The table listed the surface energy, work function and maximum atomic spin moment of 14 films with (001) faces, calculated with PBEsol in Quantum ESPRESSO.

```
crystal        crystal structure    film  surface energy (J/m²)  work function (eV)  max. spin moment of an atom (μB)
MgFe2O3(001)              I4/mmm   6.4 Å                  1.091                3.17                              3.31
Fe(001)                      bcc  12.6 Å                  2.990                4.06                              2.90
MnFe2Ni3(001)               P2/m  18.2 Å                  2.511                5.02                              2.85
CoO(001)               rock salt   8.4 Å                  0.570                4.41                              2.49
CoRh(001)                   C2/m   4.3 Å                  2.720                4.91                              2.01
Co2Ni3(001)                 Immm   6.1 Å                  2.940                4.42                              1.94
CoIr(001)                   C2/m  12.9 Å                  3.328                5.18                              1.70
Co2Cu3(001)                 Immm   6.1 Å                  2.004                4.87                              1.67
FeB(001)                    Cmcm   8.9 Å                  3.446                5.14                              1.65
Co3B(001)                   Pnma   4.3 Å                  3.015                5.07                              1.60
Ni2Pd(001)                  C2/c   4.2 Å                  1.940                5.22                              0.85
VO2(001)                    Pnma  16.8 Å                  1.104                4.54                              0.82
Ni(001)                      fcc  10.4 Å                  2.666                5.05                              0.77
TiAu2(001)                I4/mmm  16.9 Å                  1.985                5.23                              0.30
```

Crystals with a larger work function tended to have a smaller maximum atomic spin moment. The tendency did not hold for CoIr(001) and VO2(001). With a larger work function (5.18 eV against 4.54 eV), CoIr(001) nevertheless had the larger maximum atomic spin moment of the two (1.70 μB against 0.82 μB). Another exception was found for MnFe2Ni3(001) and Co2Ni3(001). Although MnFe2Ni3(001) had the larger work function, at 5.02 eV compared with 4.42 eV for Co2Ni3(001), its maximum atomic spin moment (2.85 μB) was larger than that of Co2Ni3(001) (1.94 μB).